Calculated values for crystals that contain yttrium: minimum optical phonon frequency, maximum zone-centre phonon frequency without LO shift, band gap and mean nearest-neighbour distance

Here we turn to 9 crystals that contain yttrium. Their minimum optical phonon frequency, maximum zone-centre phonon frequency without LO shift, band gap and mean nearest-neighbour distance, as listed in the table, come from calculations with PBEsol performed in VASP 6.6.1.

```
crystal           min. optical phonon at Γ (cm⁻¹)  max. phonon at Γ, no LO shift (cm⁻¹)  band gap (eV)  mean nearest-neighbour distance (Å)
La2YCu3O6 (C2/m)                               62                                680.67           2.47                                1.942
YGaN2 (P4/mmm)                               -260                                552.76           0.00                                2.305
YV2AlO8 (I-4)                                -145                                831.87           2.05                                1.799
Y2ScInN4 (P4mm)                                31                                605.05           0.33                                2.277
YP6 (Pm-3m)                                  -172                                494.76           0.00                                2.346
Y2ScAlO6 (R-3)                                120                                713.99           4.37                                1.984
YGaN2 (Pmc2_1)                                 82                                667.88           1.19                                2.018
YSc2BN4 (Pmmm)                               -591                                726.44           0.00                                2.077
YScAl2O6 (P-3m1)                              121                                813.97           3.86                                1.921
```

Within this set, YScAl2O6 shows the highest minimum optical phonon frequency and YSc2BN4 the lowest. Where the band gap is larger, the minimum optical phonon frequency is usually higher too. The tendency is not without exceptions. Thus La2YCu3O6 has a larger band gap than YGaN2 (Pmc2_1) (2.47 eV against 1.19 eV), yet its minimum optical phonon frequency is lower: 62 cm⁻¹ compared with 82 cm⁻¹. Taken together, the 4 crystals that contain oxygen reach a mean minimum optical phonon frequency of 40 cm⁻¹. For the remaining crystals the mean is -182 cm⁻¹. Measured band gaps are usually larger than those obtained with PBEsol. Among the phonon frequencies tabulated here, those with a negative sign should be read as imaginary. An imaginary frequency signals that the structure cannot be stable in this form.